This entry collects surface energy and mean nearest-neighbour distance for 13 films that contain indium. None of the values is measured: I calculated all of them in UPET with PET-OMAD-S.

```
crystal,crystal structure,film,surface energy (J/m²),mean nearest-neighbour distance (Å)
AlGaInN3(100),C2/m,7.5 Å,2.03,2.01
GaIn3N4(11-20),R3m,6.9 Å,1.38,2.02
Al3GaIn2As3P3(010),Cm,6.1 Å,0.80,2.40
In3AsP2(010),Imm2,18.9 Å,0.68,2.55
BaAl2In2(010),Imm2,9.5 Å,0.63,2.90
In2SbP(11-20),R-3m,8.0 Å,0.60,2.74
AlInSbP(11-20),P3m1,8.6 Å,0.54,2.46
Ga2In3As3P2(11-20),R3m,4.1 Å,0.53,2.45
KGa2In2(100),I4/mmm,4.6 Å,0.48,2.79
GaIn2(001),I4/mmm,18.9 Å,0.45,3.07
InSb(110),zinc blende,11.5 Å,0.42,2.81
Ba2InBi(110),Amm2,5.4 Å,0.37,3.33
InAuSe2(11-20),R3m,6.5 Å,0.21,2.51
```

I find the largest mean nearest-neighbour distance for Ba2InBi(110) and the smallest for AlGaInN3(100), at 3.33 Å and 2.01 Å respectively. A higher surface energy mostly goes with a smaller mean nearest-neighbour distance in this table. The mean nearest-neighbour distance of BaAl2In2(010) is larger than that of InAuSe2(11-20) (2.90 Å against 2.51 Å), even though BaAl2In2(010) has the higher surface energy (0.63 J/m² against 0.21 J/m²).